Please find below the mean nearest-neighbour distance, degree of spin polarisation near the Fermi level and maximum atomic spin moment of 13 crystals that contain oxygen, which I calculated with PBE in VASP. The mean atomic mass in the table is not a result of the calculations. It follows directly from the formula.

```
crystal     structure  mean nearest-neighbour distance (Å)  degree of spin polarisation (%)  mean atomic mass (u)  max. spin moment of an atom (μB)
CuSn3O4        P4/mmm                                2.144                             29.8                    60                             0.403
Cu2HgSiO4       P-3m1                                1.922                             44.9                    52                             0.167
BaCu2GeO4       P-3m1                                1.939                             52.1                    50                             0.136
AlCoBi2O6      P4/mmm                                2.053                             57.9                    60                             0.521
LaCoTeO2         Pmm2                                2.255                             59.9                    71                             2.026
TaRuGePbO6      F-43m                                2.160                             68.3                    66                             0.775
Zn2CdNiO4          Cm                                2.011                             95.2                    46                             1.553
Ca2VAsO6         I4/m                                1.991                             96.1                    30                             1.758
TiCr3O6            R3                                1.973                             98.8                    30                             2.753
Sr2ZrRuO6        C2/m                                2.125                             99.0                    46                             1.409
ZnCoO2           R-3m                                2.145                             99.8                    39                             2.565
TiFeO3            R-3                                1.935                            100.0                    30                             3.576
MnFeAs2O6         R3m                                1.866                            100.0                    36                             3.765
```

For Sr2ZrRuO6 and MnFeAs2O6, the degree of spin polarisation near the Fermi level hardly differs (99.0 % against 100.0 %), while the maximum atomic spin moment differs clearly (1.409 μB against 3.765 μB). Crystals with a higher degree of spin polarisation near the Fermi level tend, on the whole, to have a larger maximum atomic spin moment as well. This does not hold for Sr2ZrRuO6 and LaCoTeO2. The degree of spin polarisation near the Fermi level of Sr2ZrRuO6 is higher, at 99.0 % against 59.9 %, but its maximum atomic spin moment is smaller, at 1.409 μB against 2.026 μB. Another exception is BaCu2GeO4, whose degree of spin polarisation near the Fermi level of 52.1 % is higher than that of CuSn3O4 (29.8 %), while its maximum atomic spin moment (0.136 μB) is nonetheless smaller than the value for CuSn3O4 (0.403 μB). Averaged over the 3 crystals that contain copper, the degree of spin polarisation near the Fermi level is 42.3 %. For the remaining crystals it is 87.5 %.

It is worth keeping in mind that not all of these crystals are necessarily possible to make. Calculations like these cannot tell, and some exist only on paper.